## Computed densities of states near the Fermi level for a set of crystals of two elements

Listed below are 17 crystals of two elements with their densities of states near the Fermi level, as obtained from r2SCAN+SOC calculations in VASP. The column for the mean atomic mass is derived from the chemical formula of each crystal.

| crystal | mean atomic mass (u) | DOS within 0.2 eV of the Fermi level (states/eV per atom) |
|---|---|---|
| PbTe (CsCl type) | 167.4 | 0.65 |
| AuBr (rock salt) | 138.4 | 0.34 |
| NbTe (NiAs type) | 110.3 | 0.69 |
| InRh (CsCl type) | 108.9 | 0.59 |
| MgHf (R-3m) | 101.4 | 0.58 |
| HfN (rock salt) | 96.2 | 0.29 |
| YRh (CsCl type) | 95.9 | 0.50 |
| GaRh (CsCl type) | 86.3 | 0.39 |
| NbSe (NiAs type) | 85.9 | 0.73 |
| YSe (rock salt) | 83.9 | 0.49 |
| ScAg (CsCl type) | 76.4 | 0.71 |
| MgSn (R-3m) | 71.5 | 0.27 |
| AlRh (CsCl type) | 64.9 | 0.26 |
| ZrN (rock salt) | 52.6 | 0.32 |
| MgSc (CsCl type) | 34.6 | 1.06 |
| Li3Cd (Fm-3m) | 33.3 | 0.43 |
| TiN (rock salt) | 30.9 | 0.41 |

- Of all entries, MgSc has the highest density of states near the Fermi level, at 1.06 states/eV per atom, and AlRh the lowest, at 0.26 states/eV per atom.
- In this table, the mean atomic mass does not follow the density of states near the Fermi level in any clear way.
- The 3 crystals that contain nitrogen have a mean density of states near the Fermi level of 0.34 states/eV per atom, the remaining ones a mean of 0.55 states/eV per atom.